Volume per atom and density across crystals of space group C2/m that contain sulfur

Each row is one of 11 crystals of space group C2/m that contain sulfur. The columns give volume per atom and density. Every value was calculated with LDA, using SIESTA 5.4.2.

```
crystal     volume per atom (Å³)  density (g/cm³)
ReMoS4                    16.561            6.858
VPt2S6                    16.732            6.986
NbMoS4                    17.542            5.003
W2TeS3                    18.826            8.695
HfPtS4                    19.369            7.170
Ag2SnPbS4                 19.890            6.991
ZrSn2S6                   21.790            4.412
TaSnSe2S2                 22.420            6.440
Sn2Pb3S5                  24.699            6.853
Pb4TeSeS2                 27.765            8.220
SnPb4Te3S2                29.378            7.882
```

SnPb4Te3S2 has the largest volume per atom in the table: 29.378 Å³. ReMoS4 has the smallest: 16.561 Å³. There is no clear pattern between the volume per atom and the density in this data. Mean atomic mass divided by volume per atom gives the density. The mass is in u and the volume in Å³. A factor of 1.6605 converts to g/cm³.